# Maximum gap near the Fermi level, distance to the site's neighbours, change in volume per atom and substitution energy of lead-doped crystals that contain selenium

In this experiment 6 lead-doped crystals that contain selenium were calculated with r2SCAN in VASP, and their maximum gap near the Fermi level, distance to the site's neighbours, change in volume per atom and substitution energy are set out below.

| crystal | crystal structure | defect | max. gap near the Fermi level (eV) | mean distance to neighbours (Å) | change in volume (%) | substitution energy (eV) |
|---|---|---|---|---|---|---|
| Ge3Sn3TeSe5 | P3m1 | Pb-doped, cell of 36 atoms | 0.263 | 3.183 | 0.52 | -0.4 |
| Ga2Ag2TeSe3 | Fmm2 | Pb-doped, cell of 32 atoms | 0.213 | 2.973 | 2.17 | 1.0 |
| NaInSe2 | R-3m | Pb-doped, cell of 28 atoms | 1.054 | 2.919 | 1.67 | 1.2 |
| GaInCuAgSe4 | I-4 | Pb-doped, cell of 32 atoms | 0.438 | 2.908 | 5.22 | 1.3 |
| Ga2CuAgSe4 | I-4 | Pb-doped, cell of 32 atoms | 0.451 | 2.893 | 5.45 | 1.5 |
| CaSe | rock salt | Pb-doped, cell of 32 atoms | 2.674 | 3.039 | 0.99 | 3.4 |

Pb-doped Ga2CuAgSe4 shows the largest change in volume per atom in the table (5.45 %), Pb-doped Ge3Sn3TeSe5 the smallest (0.52 %). Sorting the table by change in volume per atom shows the distance to the site's neighbours decreasing for the most part. An exception is Pb-doped Ga2Ag2TeSe3: its change in volume per atom is larger than that of Pb-doped NaInSe2 (2.17 % against 1.67 %), yet its distance to the site's neighbours is larger (2.973 Å against 2.919 Å). A mean change in volume per atom of 4.28 % is found for the 3 crystals that contain gallium, and of 1.06 % for the rest. Defect energies are for neutral defects, with atoms exchanged with the pure elements.